### Worked example: net spin moment per atom and Fermi velocity of crystals of two elements

Consider the following 10 crystals of two elements. Their net spin moment per atom and Fermi velocity were calculated using VASP at the r2SCAN level, and the results are given in the table. The crystal structures had been relaxed beforehand with LDA. The mean atomic mass column is obtained from the formula alone, not from the computed results.

| crystal | structure | net moment per atom (μB) | mean Fermi velocity (×10⁵ m/s) | mean atomic mass (u) |
|---|---|---|---|---|
| BaGd | CsCl type | 3.96 | 4.01 | 147 |
| SmTe | rock salt | 2.95 | 1.66 | 139 |
| Fe3Co | R-3m | 2.38 | 6.29 | 57 |
| Fe3Rh | R-3m | 2.33 | 5.50 | 68 |
| EuGe2 | P6/mmm | 2.32 | 3.64 | 99 |
| MnSe | rock salt | 2.31 | 6.71 | 67 |
| FeO | rock salt | 2.00 | 3.63 | 36 |
| FeW3 | R-3m | 0.63 | 5.44 | 152 |
| NiPd | R-3m | 0.56 | 4.71 | 83 |
| NiPt | R-3m | 0.55 | 5.46 | 127 |

No clear tendency links the Fermi velocities to the net spin moments per atom of these crystals. With Fermi velocities of 5.50 ×10⁵ m/s and 5.46 ×10⁵ m/s, Fe3Rh and NiPt are close in Fermi velocity. Their net spin moments per atom, however, are 2.33 μB and 0.55 μB respectively. At one end of the range of net spin moments per atom stands BaGd, with 3.96 μB. At the other end is NiPt, with 0.55 μB.